### Maximum zone-centre phonon frequency without LO shift, formation energy and mean nearest-neighbour distance of crystals of space group I4/mmm

Calculated maximum zone-centre phonon frequency without LO shift, formation energy and mean nearest-neighbour distance for 13 crystals of space group I4/mmm (r2SCAN, the unnamed code).

| crystal | max. phonon at Γ, no LO shift (cm⁻¹) | formation energy (eV/atom) | mean nearest-neighbour distance (Å) |
|---|---|---|---|
| CuRuW2 | 235 | 0.2581 | 2.6894 |
| InNi4Sn2Sb | 199 | 0.1573 | 2.5968 |
| Nb8Cr | 209 | 0.0678 | 2.7698 |
| WMo2 | 267 | -0.0047 | 2.7332 |
| Ag3Pd | 181 | -0.0733 | 2.8530 |
| InCuAu2 | 156 | -0.1023 | 2.8418 |
| Nb2Mo3 | 259 | -0.1318 | 2.7489 |
| Nb2Au3 | 200 | -0.1478 | 2.8797 |
| MnCo5Pt2 | 288 | -0.1811 | 2.6119 |
| NbGe2 | 214 | -0.2458 | 2.7700 |
| Al2Co | 475 | -0.3706 | 2.4789 |
| BaRu2As2 | 278 | -0.8200 | 2.6310 |
| YRu2Si2 | 401 | -0.9794 | 2.5229 |

Al2Co has the highest maximum zone-centre phonon frequency without LO shift, at 475 cm⁻¹. InCuAu2 has the lowest, at 156 cm⁻¹. Where the mean nearest-neighbour distance is larger, the maximum zone-centre phonon frequency without LO shift tends to be lower. The trend fails for Nb2Mo3 and InNi4Sn2Sb. Although the mean nearest-neighbour distance of Nb2Mo3 is larger (2.7489 Å, against 2.5968 Å), its maximum zone-centre phonon frequency without LO shift is higher, at 259 cm⁻¹ against 199 cm⁻¹.